Maximum shift of a host atom, gap between filled and empty levels and outward shift of the neighbours of point defects in crystals that contain selenium

Each row gives maximum shift of a host atom, gap between filled and empty levels and outward shift of the neighbours for one of 8 point defects in crystals that contain selenium. The values come from PBE+D3(BJ) calculations in SIESTA 5.4.2.

```
crystal      crystal structure                                                                defect  max. shift of a host atom (Å)  gap between filled and empty levels (eV)  mean outward shift of neighbours (Å)
Zn3SeS2                 C222_1                      Se-on-S antisite (site 2 of 2), cell of 24 atoms                          0.092                                      1.94                                   0.1
Sn2Se3S                   P3m1                     S-on-Sn antisite (next to 6 Se), cell of 24 atoms                          0.100                                      0.39                                  -0.1
Bi3SbTe4Se2                R3m                            Se vacancy (site 2 of 2), cell of 29 atoms                          0.182                                      0.26                                  -0.2
Cd5HgSeS5                 P3m1                            Cd vacancy (site 1 of 5), cell of 35 atoms                          0.331                                      0.00                                  -0.2
Mg3HgSeS3                   Pm                                          Se vacancy, cell of 31 atoms                          0.932                                      2.04                                  -0.2
Se                      P3_121  Se vacancy, −1% biaxial strain in the (0001) plane, cell of 26 atoms                          0.297                                      0.00                                  -0.3
Hg3Te2Se                  P3m1                            Te vacancy (site 1 of 2), cell of 23 atoms                          1.140                                      0.09                                  -0.5
GeAsSe                       –                     Ge vacancy (site 2 of 2), sheet, cell of 23 atoms                          2.171                                      0.75                                  -0.6
```

Where the outward shift of the neighbours is larger, the maximum shift of a host atom is mostly smaller. Compare the Se vacancy in Mg3HgSeS3 with the Se vacancy in Se. The outward shift of the neighbours is -0.2 Å for the Se vacancy in Mg3HgSeS3 and -0.3 Å for the Se vacancy in Se. The maximum shift of a host atom is 0.932 Å for the Se vacancy in Mg3HgSeS3 and 0.297 Å for the Se vacancy in Se, so the Se vacancy in Mg3HgSeS3 has the larger maximum shift of a host atom despite its larger outward shift of the neighbours. The Se-on-S antisite in Zn3SeS2 and the Ge vacancy in GeAsSe mark the two ends of the outward shift of the neighbours range. The value is 0.1 Å for the Se-on-S antisite in Zn3SeS2 and -0.6 Å for the Ge vacancy in GeAsSe.